## A table of crystals of two elements with their product of resistivity and mean free path and bulk modulus

This table holds calculated product of resistivity and mean free path and bulk modulus for 10 crystals of two elements. The method was PBEsol, run in the unnamed plane-wave code.

```
crystal  structure  resistivity × mean free path (×10⁻¹⁶ Ω m²)  bulk modulus (GPa)
NbC      NiAs type                                         9.3              315.76
SrCd     CsCl type                                        14.9               28.28
IrRu2    CdI2 type                                         4.2              359.29
InAu5          R32                                        10.3              152.08
CaCd     CsCl type                                        10.6               35.88
Cu3Pt2       P-3m1                                        17.0              169.48
V3Mo2         R-3m                                         7.4              230.42
AlAu5        P-62m                                        10.2              166.33
Al5Ag         P2/m                                         7.7               88.30
NbMo        P2_1/m                                         6.6              230.33
```

Here bulk modulus and product of resistivity and mean free path mostly move in opposite directions. A higher bulk modulus usually comes with a smaller product of resistivity and mean free path. Cu3Pt2 and Al5Ag break the pattern. With 169.48 GPa against 88.30 GPa, Cu3Pt2 has the higher bulk modulus. Its product of resistivity and mean free path of 17.0 ×10⁻¹⁶ Ω m² is larger than the 7.7 ×10⁻¹⁶ Ω m² of Al5Ag. Cu3Pt2 and AlAu5 have almost the same bulk modulus: 169.48 GPa and 166.33 GPa. Their product of resistivity and mean free path differs clearly, 17.0 ×10⁻¹⁶ Ω m² against 10.2 ×10⁻¹⁶ Ω m². The product of resistivity and mean free path ranges from 4.2 ×10⁻¹⁶ Ω m² for IrRu2 to 17.0 ×10⁻¹⁶ Ω m² for Cu3Pt2.